Comparing mean nearest-neighbour distance and band gap in crystals that contain arsenic

We calculated the mean nearest-neighbour distance and band gap of 13 crystals that contain arsenic with LDA, using GPAW 26.7.0. The results are shown in the table below. The mean atomic mass is not a result of the calculations. It follows directly from the chemical formula.

| crystal | mean nearest-neighbour distance (Å) | mean atomic mass (u) | band gap (eV) |
|---|---|---|---|
| Al3As2N (Cmc2_1) | 2.0854 | 40.8 | 1.471 |
| Al3GaAs2P2 (Pm) | 2.3749 | 45.3 | 1.399 |
| Ga3AlAs4 (Cc) | 2.4348 | 67.0 | 0.759 |
| GaIn2AsP2 (I-4m2) | 2.4658 | 72.7 | 0.414 |
| SrZnAsF (P4/nmm) | 2.4763 | 61.7 | 0.626 |
| Mg2AsCl (R3m) | 2.5046 | 39.7 | 0.000 |
| Ga3Sb2As (P3m1) | 2.5264 | 87.9 | 0.000 |
| In3AsP2 (P6_3mc) | 2.5344 | 80.2 | 0.251 |
| AlInSbAs (P3m1) | 2.5347 | 84.6 | 0.000 |
| TaWMoAs3 (Amm2) | 2.5375 | 114.3 | 0.000 |
| GaIn7As8 (Pm) | 2.5609 | 92.1 | 0.000 |
| LiCdAs (half-Heusler) | 2.6643 | 64.8 | 0.000 |
| CaCd2As2 (P-3m1) | 2.7228 | 82.9 | 0.286 |

Of all the crystals in the table, CaCd2As2 has the largest mean nearest-neighbour distance, at 2.7228 Å, and Al3As2N has the smallest mean nearest-neighbour distance, at 2.0854 Å. In this table, a larger mean nearest-neighbour distance mostly comes with a smaller band gap. We should read this as a tendency, since not every pair of crystals follows it. One exception is given by CaCd2As2 and Mg2AsCl, with values of mean nearest-neighbour distance of 2.7228 Å and 2.5046 Å and values of band gap of 0.286 eV and 0.000 eV. Here the crystal with the larger mean nearest-neighbour distance, CaCd2As2, has the larger band gap.